# Crystals that contain phosphorus: Debye temperature, volume per atom and estimated Vickers hardness

Listed below are 10 crystals that contain phosphorus. For each, the Debye temperature, volume per atom and estimated Vickers hardness were obtained by calculation with PBEsol in the unnamed code.

| crystal | structure | elastic Debye temperature (K) | volume per atom (Å³) | estimated Vickers hardness (GPa) |
|---|---|---|---|---|
| AlB2SbP2 | P3m1 | 565.09 | 16.59 | 11.2 |
| GaP | zinc blende | 433.87 | 20.11 | 8.0 |
| Al2Ga3InP6 | C2 | 422.68 | 21.03 | 7.0 |
| Ga7As3P4 | R3 | 384.87 | 21.14 | 7.4 |
| Al4GaInAs2P4 | C2 | 403.09 | 21.92 | 6.2 |
| Ga4SbAsP2 | I-4 | 348.60 | 22.61 | 6.6 |
| Ga6Sb2AsP3 | P3m1 | 331.17 | 23.23 | 6.1 |
| Al4Ga2Sb3AsP2 | Pm | 331.71 | 24.83 | 5.4 |
| Al3In3Sb2As3P | P31m | 273.96 | 26.91 | 4.4 |
| In6Sb2AsP3 | P3m1 | 231.89 | 28.79 | 3.6 |

The volume per atom ranges from 16.59 Å³ for AlB2SbP2 to 28.79 Å³ for In6Sb2AsP3. Crystals with a larger volume per atom tend to have a lower estimated Vickers hardness. The tendency does not hold for Ga7As3P4 and Al2Ga3InP6. With a volume per atom of 21.14 Å³, Ga7As3P4 exceeds Al2Ga3InP6 (21.03 Å³), but the estimated Vickers hardness of Ga7As3P4, 7.4 GPa, is higher than that of Al2Ga3InP6, 7.0 GPa. The 7 crystals that contain arsenic have a mean volume per atom of 24.20 Å³. For the remaining crystals the mean is 19.24 Å³.